Computed density and volume per atom of elemental crystals

Listed below are 6 elemental crystals. For each, the density and volume per atom were obtained by calculation with PBEsol+D4 in GPAW 26.7.0.

```json
[
  {"crystal": "Pt (hcp)", "density (g/cm³)": 21.74, "volume per atom (Å³)": 14.90},
  {"crystal": "Hf (P6/mmm)", "density (g/cm³)": 13.91, "volume per atom (Å³)": 21.30},
  {"crystal": "Pd (bcc)", "density (g/cm³)": 12.20, "volume per atom (Å³)": 14.49},
  {"crystal": "Ag (hcp)", "density (g/cm³)": 10.97, "volume per atom (Å³)": 16.33},
  {"crystal": "Sb (I4/mmm)", "density (g/cm³)": 7.89, "volume per atom (Å³)": 25.62},
  {"crystal": "Sn (Immm)", "density (g/cm³)": 7.75, "volume per atom (Å³)": 25.44}
]
```

The volume per atom ranges from 14.49 Å³ for Pd to 25.62 Å³ for Sb. The density and the volume per atom tend to move in opposite directions across the table. An exception is Pt compared with Pd. Although Pt has the higher density, 21.74 g/cm³ against 12.20 g/cm³, its volume per atom of 14.90 Å³ is larger than the 14.49 Å³ of Pd. The greater density of Pt follows from the mass of its atoms alone. Its mean atomic mass is 195 u, against 106 u for Pd, and this outweighs the larger volume per atom of Pt.